Crystals of three elements compared by birefringence and elastic constant C44

Here we collect calculated values of the birefringence and elastic constant C44 for 6 crystals of three elements. Every value comes from PBE calculations run in the unnamed plane-wave code.

| crystal | structure | birefringence, extraordinary less ordinary index | C44 (GPa) |
|---|---|---|---|
| KGaF4 | I-4m2 | 0.007 | 4.7 |
| SrCa2F6 | I4/mmm | 0.002 | 26.3 |
| CdCO3 | R-3c | -0.250 | 28.9 |
| Al5As2P3 | R3m | 0.000 | 38.8 |
| Si3Ge3N8 | P-6 | 0.018 | 81.4 |
| SiGe5N8 | I-4 | -0.005 | 152.3 |

For the elastic constant C44, the extremes are SiGe5N8 (152.3 GPa) and KGaF4 (4.7 GPa), the former being the highest and the latter the lowest. Knowing the elastic constant C44 of a crystal here tells us little about its birefringence.